Here you find 11 niobium-doped crystals that contain silicon with their distance to the site's neighbours and substitution energy, each calculated with PBEsol in VASP 6.6.1.

| crystal | crystal structure | defect | mean distance to neighbours (Å) | substitution energy (eV) |
|---|---|---|---|---|
| SnSiO4 | P-42_1m | Nb-doped, cell of 24 atoms | 2.03 | -2.4 |
| SiC | P6_3mc | Nb-doped, cell of 32 atoms | 2.04 | 3.4 |
| HfSiO4 | I4_1/amd | Nb-doped, cell of 36 atoms | 2.16 | 4.1 |
| VCoSi | I-4m2 | Nb-doped, −1% biaxial strain in the (001) plane, cell of 24 atoms | 2.37 | 0.0 |
| Ti5Si3 | P6_3/mcm | Nb-doped, cell of 32 atoms | 2.61 | 0.3 |
| WSi2 | I4/mmm | Nb-doped, −0.5% biaxial strain in the (001) plane, cell of 27 atoms | 2.62 | -0.4 |
| W2MoSi6 | C222 | Nb-doped, cell of 36 atoms | 2.63 | -0.3 |
| WMoSi4 | P2 | Nb-doped, cell of 36 atoms | 2.63 | -0.9 |
| TiSi2 | Fddd | Nb-doped, cell of 36 atoms | 2.68 | 0.0 |
| ZrCuSiAs | P4/nmm | Nb-doped, cell of 32 atoms | 2.71 | 1.2 |
| TiSi | Cmmm | Nb-doped, +1.2% biaxial strain in the (100) plane, cell of 32 atoms | 2.76 | 0.4 |

The distance to the site's neighbours and the substitution energy show no clear relation in this table.

All defects are neutral, and their energies refer to atoms exchanged with the pure elements.